# Point defects in crystals that contain fluorine: distance to the site's neighbours and change in volume per atom

The table lists the distance to the site's neighbours and change in volume per atom of 9 point defects in crystals that contain fluorine. All values were calculated with MACE-MPA-0+D3(BJ) in MACE.

```
crystal    crystal structure                                                                defect  mean distance to neighbours (Å)  change in volume (%)
Ba2BrClF2               P4mm                                            Se-doped, cell of 24 atoms                            3.411                 1.320
MgF2                  rutile                      12.5% O, −2.4% biaxial strain in the (001) plane                            2.022                 0.996
LiF                   I4/mmm                      6.25% O, −1.6% biaxial strain in the (001) plane                            2.023                 0.764
SrCaF4                  R-3m  In-doped, −1.5% biaxial strain in the (0001) plane, cell of 24 atoms                            2.406                 0.553
NaLi4F5               I4/mmm                                            Zn-doped, cell of 50 atoms                            2.069                 0.349
Li4AgF5                 R-3m                                            Cd-doped, cell of 40 atoms                            2.442                 0.286
KBiF6               P4_2/mcm                                            Sb-doped, cell of 32 atoms                            1.923                −0.994
NiSnF6                   R-3                                            Pt-doped, cell of 32 atoms                            1.975                −1.253
HfZnF6                 Fm-3m                                            Al-doped, cell of 32 atoms                            1.849                −9.230
```

The distance to the site's neighbours ranges from 1.849 Å for Al-doped HfZnF6 to 3.411 Å for Se-doped Ba2BrClF2. Crystals with a larger distance to the site's neighbours mostly have a larger change in volume per atom as well. An exception is Cd-doped Li4AgF5. Its distance to the site's neighbours of 2.442 Å is larger than the 2.022 Å of MgF2 with 12.5% O. Its change in volume per atom of 0.286 % is smaller than the 0.996 % of MgF2 with 12.5% O.